Each row holds one of 9 crystals of 5 elements, with its formation energy, Grüneisen parameter and volume per atom as calculated by PET-OMAD-S in UPET.

```
crystal,formation energy (eV/atom),Grüneisen parameter at 300 K,volume per atom (Å³)
Ba3Al3SiGe2H3,-0.53,1.30,20.620
Sr3Ga3Si2GeH3,-0.49,1.50,18.210
Sr3Ga3SiGe2H3,-0.51,1.52,18.378
Ba2SrAl3Si3H3,-0.47,1.32,19.721
Ca3Ga3GeSn2H3,-0.45,1.45,18.628
BaSr2Al3Si3H3,-0.47,1.31,19.063
Ba3Al3Si2GeH3,-0.50,1.25,20.488
BaSr2Al3Ge3H3,-0.55,1.47,19.431
Ba2SrAl3Ge3H3,-0.55,1.48,20.102
```

As a rule, though not without exceptions, the volume per atom is smaller where the Grüneisen parameter is larger. Compare Ba2SrAl3Ge3H3 with BaSr2Al3Si3H3: Ba2SrAl3Ge3H3 has a larger Grüneisen parameter (1.48 against 1.31), and still its volume per atom is larger (20.102 Å³ against 19.063 Å³).

Ba3Al3Si2GeH3 shows the smallest Grüneisen parameter (1.25), while Sr3Ga3SiGe2H3 shows the largest (1.52). For the 3 crystals that contain gallium, the Grüneisen parameter averages 1.49, compared with 1.35 for the rest.